The table lists the formation energy, lattice parameter a and density of 13 crystals with the fluorite structure, calculated with PBEsol in SIESTA 5.4.2.

| crystal | formation energy (eV/atom) | a (Å) | density (g/cm³) |
|---|---|---|---|
| MgF2 | -3.5612 | 4.962 | 3.388 |
| MnO2 | -1.4031 | 4.721 | 5.488 |
| CaBr2 | -2.4057 | 7.056 | 3.780 |
| NiMo2 | 0.7406 | 5.696 | 9.007 |
| PtSn2 | -0.4324 | 6.468 | 10.617 |
| SrF2 | -4.1102 | 5.785 | 4.311 |
| CaCl2 | -2.6054 | 6.641 | 2.517 |
| CuSn2 | 0.0683 | 6.430 | 7.522 |
| CdF2 | -2.3218 | 5.396 | 6.360 |
| MoO2 | -1.8434 | 4.907 | 7.193 |
| CaF2 | -4.1445 | 5.431 | 3.238 |
| BiO2 | -0.9615 | 5.494 | 9.651 |
| NiCu2 | 0.6105 | 5.389 | 7.883 |

The calculated formation energy was highest for NiMo2 (0.7406 eV/atom) and lowest for CaF2 (-4.1445 eV/atom). Crystals with a higher formation energy mostly had a higher density as well. One exception was NiMo2: its formation energy was higher than that of PtSn2 (0.7406 eV/atom against -0.4324 eV/atom), yet its density was lower (9.007 g/cm³ against 10.617 g/cm³). CaCl2 also departed from the tendency when compared with SrF2. Its formation energy was higher (-2.6054 eV/atom against -4.1102 eV/atom), but its density was lower (2.517 g/cm³ against 4.311 g/cm³). For CaF2 -4.1445 eV/atom, CaCl2 -2.6054 eV/atom, CaBr2 -2.4057 eV/atom, in which one element moved down its group, the formation energy went up at every step. The 4 crystals that contain fluorine had a mean formation energy of -3.5344 eV/atom, the others one of -0.9147 eV/atom.